# Elastic constant C13 and density of crystals of space group P3m1 that contain iodine

For 14 crystals of space group P3m1 that contain iodine, the elastic constant C13 and density were calculated at the PBE+D3(BJ) level using VASP. The results are collected in the following table.

| crystal | C13 (GPa) | density (g/cm³) |
|---|---|---|
| Ca2I3Br | 7.8 | 4.0 |
| Be2AsI | 4.7 | 4.3 |
| Be2SbI | -0.1 | 4.6 |
| Zn2PI | 7.9 | 4.7 |
| Sc2Te2ICl | 10.9 | 4.8 |
| TiPI | 9.3 | 5.0 |
| NaInI4 | 18.3 | 5.2 |
| ZnCdAsI | 9.1 | 5.4 |
| As2Te2ICl | 14.3 | 5.5 |
| Zr3HfP4I4 | 7.9 | 5.7 |
| Pb2I3Br | 9.4 | 6.0 |
| AgSbI4 | 26.5 | 6.1 |
| RhAsI | 37.7 | 7.7 |
| IrAsI | 39.5 | 9.8 |

The elastic constant C13 ranges from -0.1 GPa for Be2SbI to 39.5 GPa for IrAsI. A higher elastic constant C13 mostly goes with a higher density in this table.

Compare Sc2Te2ICl and Zr3HfP4I4: the elastic constant C13 is 10.9 GPa for Sc2Te2ICl and 7.9 GPa for Zr3HfP4I4, so Sc2Te2ICl has the higher elastic constant C13. Its density, however, is lower: 4.8 g/cm³ against 5.7 g/cm³. The tendency fails for NaInI4 and Pb2I3Br too. Although the elastic constant C13 of NaInI4, 18.3 GPa, is higher than that of Pb2I3Br, 9.4 GPa, the density of NaInI4, 5.2 g/cm³, is lower than that of Pb2I3Br, 6.0 g/cm³.